### Densities of states near the Fermi level, calculated for crystals of two elements

The table gives densities of states near the Fermi level for 7 crystals of two elements, calculated with WC in GPAW. All calculations use structures relaxed with PBE. Mean atomic masses come from the formulas, not from the calculations.

| crystal | mean atomic mass (u) | DOS within 0.2 eV of the Fermi level (states/eV per atom) |
|---|---|---|
| TaGe (I4_1md) | 126.8 | 0.9 |
| Co2Rh (C2/m) | 73.6 | 1.4 |
| CoRh (R-3m) | 80.9 | 1.5 |
| Ga4Ni3 (C2/m) | 65.0 | 0.5 |
| Na2Zn (I4/mcm) | 37.1 | 0.4 |
| Ni2Ge3 (P-3m1) | 67.1 | 0.5 |
| CaIr2 (cubic Laves) | 141.5 | 1.0 |

Mean atomic mass and density of states near the Fermi level tend to rise together in this table. An exception is TaGe. Its mean atomic mass, 126.8 u, is higher than that of Co2Rh, 73.6 u, but its density of states near the Fermi level, 0.9 states/eV per atom, is lower than the 1.4 states/eV per atom of Co2Rh. The density of states near the Fermi level is highest for CoRh and lowest for Na2Zn.